The following table gives calculated values of shear modulus, Poisson's ratio and elastic constant C11 for 7 crystals of space group P-6m2. All calculations used PET-OMat-S and were run in UPET 0.3.1.

```
crystal     shear modulus (GPa)  Poisson's ratio  C11 (GPa)
Ni7Si4                     59.4             0.36     309.10
NdFeAgSi3                  30.9             0.36     114.38
LaZnAg                     16.9             0.35      94.94
GaCu6Sn                    40.3             0.34     154.98
Ba2CuAuAs2                 28.6             0.27     100.79
Mn2PbSb                    29.9             0.27      86.02
NbW2CN2                   222.8             0.23     643.66
```

No clear trend connects the Poisson's ratio with the shear modulus for these crystals.